**Density of states near the Fermi level, distance to the site's neighbours, change in volume per atom and substitution energy computed for lanthanum-doped crystals**

The table below lists the density of states near the Fermi level, distance to the site's neighbours, change in volume per atom and substitution energy of 15 lanthanum-doped crystals, all calculated with r2SCAN in the unnamed code.

```
crystal,crystal structure,defect,DOS within 0.4 eV of the Fermi level (states/eV per atom),mean distance to neighbours (Å),change in volume (%),substitution energy (eV)
Pa3Sb4,I-43d,"La-doped, cell of 28 atoms",2.2,3.25,1.34,-1.6
AcN,wurtzite,"La-doped, cell of 36 atoms",0.0,2.46,-0.70,-0.4
CaSi2,R-3m,"La-doped, cell of 24 atoms",0.2,3.11,0.54,-0.3
YSi2,I4_1/amd,"La-doped, cell of 30 atoms",0.4,3.14,1.32,-0.3
ThPt2,cubic Laves,"La-doped, cell of 24 atoms",0.7,3.27,0.03,-0.2
ThCu2Si2,I4/mmm,"La-doped, cell of 25 atoms",0.2,3.18,0.55,-0.2
KHg2,Imma,"La-doped, cell of 24 atoms",0.6,3.76,-3.67,-0.1
ThOs2B2,Fddd,"La-doped, cell of 30 atoms",0.3,3.04,0.23,0.2
AcBa3,P6_3/mmc,"La-doped, cell of 24 atoms",1.7,4.19,-2.32,0.2
Lu8Te,P-62m,"La-doped, cell of 27 atoms",0.9,3.55,1.09,0.3
YB4,P4/mbm,"La-doped, cell of 40 atoms",0.1,2.85,1.38,0.4
Ba2Nb5O9,P4/mmm,"La-doped, cell of 32 atoms",0.2,2.86,-0.72,0.4
ThWB4,Cmmm,"La-doped, cell of 24 atoms",0.3,2.93,0.40,0.4
YC2,I4/mmm,"La-doped, cell of 24 atoms",0.3,2.73,2.90,0.4
Y5Si3,P6_3/mcm,"La-doped, cell of 32 atoms",0.6,3.17,1.19,0.5
```

Knowing the distance to the site's neighbours of a crystal here tells you little about its substitution energy. The defect energies are for neutral defects, with atoms exchanged against the pure elements.